# Crystals of space group P6_3/mmc that contain carbon: density, lattice parameter a and formation energy

For 9 crystals of space group P6_3/mmc that contain carbon, we calculated the density, lattice parameter a and formation energy. The calculations used LDA and were carried out in CP2K.

```
crystal   density (g/cm³)   a (Å)  formation energy (eV/atom)
TiC                  4.32  3.5493                       -0.63
Zr2CS                6.40  3.3625                       -1.59
Cr2AlC               5.67  2.7873                       -0.24
Ti3GeC2              5.68  3.0411                       -0.96
Zr2AlC               5.53  3.2683                       -0.72
Zr2Al3C4             5.01  3.3027                       -0.53
Zr2SeC               7.25  3.4158                       -1.36
Al2GeC               4.54  3.0503                       -0.02
Ti3SiC2              4.72  3.0199                       -0.94
```

The density is highest for Zr2SeC (7.25 g/cm³) and lowest for TiC (4.32 g/cm³). In most cases, the crystals with the higher density show the lower formation energy. Compare Cr2AlC with Ti3SiC2. The density is 5.67 g/cm³ for Cr2AlC and 4.72 g/cm³ for Ti3SiC2. The formation energy is -0.24 eV/atom for Cr2AlC and -0.94 eV/atom for Ti3SiC2. So Cr2AlC has the higher density but the higher formation energy. Among the crystals, 4 contain zirconium. Their mean density is 6.05 g/cm³, compared with 4.99 g/cm³ for the others.